**Crystals that contain nitrogen: minimum direct gap and formation energy**

The table lists minimum direct gap and formation energy for 12 crystals that contain nitrogen, calculated with PBE+D3(BJ) in CP2K.

```
crystal	structure	minimum direct gap (eV)	formation energy (eV/atom)
GeSn5N8	Pm	0.238	0.2972
Ge3N4	Fd-3m	1.954	-0.0734
ZnPbNCl	P3m1	1.764	-0.2066
Ga2PN	P-4m2	0.492	-0.2872
Al3B3As2N4	Amm2	1.066	-0.3273
Li2HN	R3m	2.873	-0.5227
BaSnNCl	R3m	1.640	-0.8991
LiSnNO	Pca2_1	1.631	-0.9358
AlB7N8	Imm2	2.824	-1.0043
LiGeNO	Pca2_1	3.377	-1.2358
AlN	P6_3/mmc	3.828	-1.4520
LiSiNO	Pca2_1	5.853	-1.9706
```

Minimum direct gap tends to be smaller where formation energy is higher. Ge3N4 and Al3B3As2N4 go against this: Ge3N4 has the higher formation energy (-0.0734 eV/atom against -0.3273 eV/atom) but the larger minimum direct gap (1.954 eV against 1.066 eV). Minimum direct gap decreases steadily down the group (LiSiNO 5.853 eV, LiGeNO 3.377 eV, LiSnNO 1.631 eV). Some of these crystals exist only on paper, and calculations of this kind do not show which ones can be made.